**Results for crystals of two elements: densities**

This table contains densities of 10 crystals of two elements, computed at the PET-OMat-S level with UPET. The mean atomic mass is derived from the chemical formula rather than from the calculations.

```
crystal          mean atomic mass (u)  density (g/cm³)
KCl (CsCl type)                    37            2.191
MnSe (wurtzite)                    67            4.252
GaSi (I-4m2)                       49            4.708
CeB6 (Pm-3m)                       29            4.864
AgP2 (P2_1/c)                      57            4.897
V2N3 (P-3m1)                       29            5.591
NiSe2 (Pa-3)                       72            6.845
TiSb2 (I4/mcm)                     97            7.338
NiSn4 (Ccce)                      107            7.584
TaNi3 (Pmmn)                       89           12.067
```

Of the listed crystals, TaNi3 has the highest density, at 12.067 g/cm³, and KCl the lowest, at 2.191 g/cm³. In general, the mean atomic mass is higher where the density is higher.

One exception is given by V2N3 and MnSe, with values of density of 5.591 g/cm³ and 4.252 g/cm³ and values of mean atomic mass of 29 u and 67 u. Here the crystal with the higher density, V2N3, has the lower mean atomic mass. MnSe is less dense than V2N3 although its atoms are heavier. This is explained by the room they take up: the volume per atom is 26.1 Å³ for MnSe against 8.5 Å³ for V2N3. Since density is mean atomic mass divided by volume per atom, the larger volume outweighs the heavier atoms. The 3 crystals that contain nickel have a mean density of 8.832 g/cm³, against 4.834 g/cm³ for the remaining crystals.